I used the unnamed code with r2SCANh to calculate the band gaps for 9 crystals that contain barium. The table gives the values I obtained. For the geometry of each crystal I used structures relaxed earlier with PBEsol. The mean atomic mass follows from the formula of each crystal and was not obtained from the calculations.

| crystal | band gap (eV) | mean atomic mass (u) |
|---|---|---|
| BaCaTi2O6 (I-42m) | 3.2 | 37 |
| BaCaZr2O6 (I-42m) | 5.1 | 46 |
| Ba2ZrTiO6 (Amm2) | 4.1 | 51 |
| BaCaSn2O6 (I-42m) | 3.2 | 51 |
| Ba2TiSnO6 (P4/mmm) | 3.1 | 54 |
| Ba2TiSnO6 (Amm2) | 3.8 | 54 |
| BaCe2SnO6 (R3) | 2.5 | 63 |
| BaSrCd4P4 (C2/m) | 1.8 | 80 |
| BaCd2P2 (P-3m1) | 1.7 | 85 |

At the top of the range for band gap is BaCaZr2O6 with 5.1 eV, and at the bottom is BaCd2P2 with 1.7 eV. There is a rough trend in the table. The crystals with a larger band gap usually have a lower mean atomic mass.

I noticed at least one case that does not fit. With 4.1 eV, the band gap of Ba2ZrTiO6 is larger than the 3.2 eV of BaCaTi2O6, but the mean atomic mass of Ba2ZrTiO6 is higher, at 51 u against 37 u. I split the table into the 3 crystals that contain calcium and the rest. The first group has a mean band gap of 3.8 eV, the second one of 2.8 eV.